### Films with (11-20) faces: mean nearest-neighbour distance and surface energy

We report here the mean nearest-neighbour distance and surface energy of 12 films with (11-20) faces, each calculated with PBE in VASP.

| crystal | crystal structure | film | mean nearest-neighbour distance (Å) | surface energy (J/m²) |
|---|---|---|---|---|
| AlAuO2(11-20) | P6_3/mmc | 4.4 Å | 1.88 | 1.23 |
| InCuO2(11-20) | R-3m | 8.4 Å | 1.92 | 0.83 |
| NaCoO2(11-20) | R-3m | 4.4 Å | 1.98 | 1.49 |
| MoC(11-20) | WC type | 10.2 Å | 2.14 | 3.33 |
| FeCo(11-20) | R-3m | 6.4 Å | 2.43 | 2.35 |
| Al2SbP(11-20) | R3m | 6.2 Å | 2.44 | 0.61 |
| Al4SbAs2P(11-20) | R3m | 8.2 Å | 2.45 | 0.60 |
| Ga2SbP(11-20) | R-3m | 5.6 Å | 2.58 | 0.51 |
| SrIn2P2(11-20) | P6_3/mmc | 8.3 Å | 2.63 | 0.69 |
| MgCd2Te2Se(11-20) | P3m1 | 4.5 Å | 2.67 | 0.20 |
| Al3Ga2Sb5(11-20) | R3m | 6.6 Å | 2.69 | 0.52 |
| Mg3Bi2(11-20) | P-3m1 | 9.4 Å | 2.94 | 0.41 |

There is a clear tendency for the surface energy to be lower in crystals whose mean nearest-neighbour distance is larger. For MoC(11-20) and AlAuO2(11-20), the trend does not hold: the mean nearest-neighbour distance is 2.14 Å for MoC(11-20) and 1.88 Å for AlAuO2(11-20), whereas the surface energy is 3.33 J/m² and 1.23 J/m², respectively, so the surface energy of MoC(11-20) is higher. The mean nearest-neighbour distance hardly distinguishes FeCo(11-20) (2.43 Å) from Al2SbP(11-20) (2.44 Å), but the surface energy does, at 2.35 J/m² and 0.61 J/m². Of all entries, MoC(11-20) has the highest surface energy (3.33 J/m²) and MgCd2Te2Se(11-20) the lowest (0.20 J/m²).